### Calculated band gap and electron affinity of films with (11-20) faces

For 7 films with (11-20) faces, the band gap and electron affinity are given in the following table. The values were obtained from calculations with HSE06@PBE in GPAW 26.7.0. The crystal structures used here had been relaxed beforehand with a different method, PBEsol.

| crystal | crystal structure | film | band gap (eV) | electron affinity (eV) |
|---|---|---|---|---|
| HfSiC2(11-20) | P3m1 | 8.3 Å | 1.8 | 2.651 |
| Mg2SeS(11-20) | R-3m | 7.5 Å | 2.5 | 3.285 |
| ZnCdSe2(11-20) | P3m1 | 4.1 Å | 3.3 | 3.317 |
| Tl3AsSe3(11-20) | R3m | 9.8 Å | 1.6 | 3.393 |
| Al2BAs3(11-20) | P3m1 | 3.8 Å | 2.3 | 3.603 |
| KBrF6(11-20) | R-3 | 3.8 Å | 5.1 | 4.163 |
| AlInAs2(11-20) | R3m | 6.2 Å | 0.9 | 4.559 |

Of all crystals in the table, AlInAs2(11-20) has the largest electron affinity, 4.559 eV, while HfSiC2(11-20) has the smallest electron affinity, 2.651 eV. From these values, no clear connection between band gap and electron affinity can be drawn.